# A table of transverse speed of sound, longitudinal speed of sound and volume per atom for crystals of space group C222

Here are the transverse speed of sound, longitudinal speed of sound and volume per atom I calculated for 10 crystals of space group C222, using PET-OMAD-S as implemented in UPET.

```json
[
  {"crystal": "Si10SnC", "transverse speed of sound (km/s)": 4.242, "longitudinal speed of sound (km/s)": 7.42, "volume per atom (Å³)": 18.82},
  {"crystal": "Ti2WMoSi8", "transverse speed of sound (km/s)": 4.398, "longitudinal speed of sound (km/s)": 7.29, "volume per atom (Å³)": 13.50},
  {"crystal": "Mg3Ag5", "transverse speed of sound (km/s)": 1.930, "longitudinal speed of sound (km/s)": 3.96, "volume per atom (Å³)": 17.29},
  {"crystal": "AlIn4BBi4P2", "transverse speed of sound (km/s)": 1.702, "longitudinal speed of sound (km/s)": 3.35, "volume per atom (Å³)": 29.26},
  {"crystal": "AlGa2In2N5", "transverse speed of sound (km/s)": 3.501, "longitudinal speed of sound (km/s)": 6.54, "volume per atom (Å³)": 12.72},
  {"crystal": "Zr3TiO8", "transverse speed of sound (km/s)": 2.797, "longitudinal speed of sound (km/s)": 7.02, "volume per atom (Å³)": 13.44},
  {"crystal": "Mg3CuAg4", "transverse speed of sound (km/s)": 1.995, "longitudinal speed of sound (km/s)": 4.07, "volume per atom (Å³)": 16.60},
  {"crystal": "TiNb2Si6", "transverse speed of sound (km/s)": 4.626, "longitudinal speed of sound (km/s)": 7.60, "volume per atom (Å³)": 14.22},
  {"crystal": "PdPtSn8", "transverse speed of sound (km/s)": 1.542, "longitudinal speed of sound (km/s)": 3.24, "volume per atom (Å³)": 23.44},
  {"crystal": "AuPdSn8", "transverse speed of sound (km/s)": 1.161, "longitudinal speed of sound (km/s)": 2.98, "volume per atom (Å³)": 24.13}
]
```

No crystal in the table has a longitudinal speed of sound above that of TiNb2Si6, which is 7.60 km/s, or below that of AuPdSn8, which is 2.98 km/s. The longitudinal speed of sound and the transverse speed of sound broadly go together here, so that a higher longitudinal speed of sound usually comes with a higher transverse speed of sound. Si10SnC and Ti2WMoSi8 go against the trend. With a longitudinal speed of sound of 7.42 km/s, Si10SnC lies above Ti2WMoSi8 at 7.29 km/s, while its transverse speed of sound is lower, at 4.242 km/s against 4.398 km/s. Among the crystals that contain silicon, of which there are 3, the mean longitudinal speed of sound comes to 7.44 km/s. The other crystals have a mean of 4.45 km/s.